# Zinc vacancies in crystals that contain oxygen: outward shift of the neighbours and maximum shift of a host atom

Calculations with PBE in the unnamed code give the outward shift of the neighbours and maximum shift of a host atom of the 12 zinc vacancies in crystals that contain oxygen listed in the table below.

```
crystal,crystal structure,defect,mean outward shift of neighbours (Å),max. shift of a host atom (Å)
Mg2ZnHgO4,Amm2,"Zn vacancy, cell of 31 atoms",0.6,1.115
ZnCd3O4,P-43m,"Zn vacancy, cell of 31 atoms",0.5,0.492
MnZnO2,P1,"Zn vacancy (site 1 of 2), cell of 31 atoms",0.4,0.548
Zn5CoO6,Cm,"Zn vacancy (site 2 of 5), cell of 35 atoms",0.3,0.715
MgZn5O6,P3m1,"Zn vacancy (site 3 of 5), cell of 35 atoms",0.3,0.386
Mg2Zn3O5,R3m,"Zn vacancy (site 2 of 3), cell of 29 atoms",0.2,0.264
ZnO,wurtzite,"Zn vacancy, cell of 35 atoms",0.2,0.236
Zn6CdO7,C2/m,"Zn vacancy (site 2 of 3), cell of 41 atoms",0.2,0.244
Mg4Zn3O7,C2/m,"Zn vacancy (site 2 of 2), cell of 55 atoms",0.1,0.170
MgZn2O3,P2/m,"Zn vacancy (site 3 of 3), cell of 47 atoms",0.1,0.142
V2ZnO6,C2,"Zn vacancy, cell of 35 atoms",0.1,0.831
ZnCr2O4,I4_1/amd,"Zn vacancy, cell of 27 atoms",0.1,0.098
```

On the whole, the outward shift of the neighbours is larger where the maximum shift of a host atom is larger. This is a tendency, not a strict law. Exceptions exist, and the Zn vacancy in V2ZnO6 and the Zn vacancy in MgZn5O6 provide one. Although the Zn vacancy in V2ZnO6 has the larger maximum shift of a host atom of the two, 0.831 Å against 0.386 Å, its outward shift of the neighbours of 0.1 Å is smaller than that of the Zn vacancy in MgZn5O6, 0.3 Å. Of all the crystals in the table, the Zn vacancy in Mg2ZnHgO4 has the largest maximum shift of a host atom, 1.115 Å, and the Zn vacancy in ZnCr2O4 the smallest, 0.098 Å.